Density and volume per atom of crystals of space group R-3m

The table lists the density and volume per atom of 12 crystals of space group R-3m, calculated with LDA in VASP. The mean atomic mass given in the table is obtained from the formula, not from the calculations.

```
crystal   density (g/cm³)  mean atomic mass (u)  volume per atom (Å³)
AgAu                15.50                152.42                  16.3
TaCd                13.49                146.68                  18.1
Al5Os3              10.51                 88.20                  13.9
ZrIn                 7.96                103.02                  21.5
Co3Sn2S2             7.79                 68.33                  14.6
CdPbS2               7.26                 95.93                  21.9
NiO2                 4.93                 30.23                  10.2
Sr2SeS               4.35                 71.57                  27.3
B6As                 3.69                 19.97                   9.0
ScHO2                3.34                 19.49                   9.7
MgO2                 3.28                 18.77                   9.5
Mg2NCl               3.07                 24.52                  13.3
```

With 27.3 Å³, Sr2SeS has the largest volume per atom in the table, while B6As has the smallest, 9.0 Å³. Crystals with a higher mean atomic mass mostly also have a larger volume per atom. The trend is broken by AgAu and Sr2SeS. With 152.42 u, AgAu has a higher mean atomic mass than Sr2SeS with 71.57 u, but the volume per atom of AgAu (16.3 Å³) is smaller than that of Sr2SeS (27.3 Å³). Separating the 3 crystals that contain sulfur from the others gives mean volumes per atom of 21.3 Å³ and 13.5 Å³, respectively.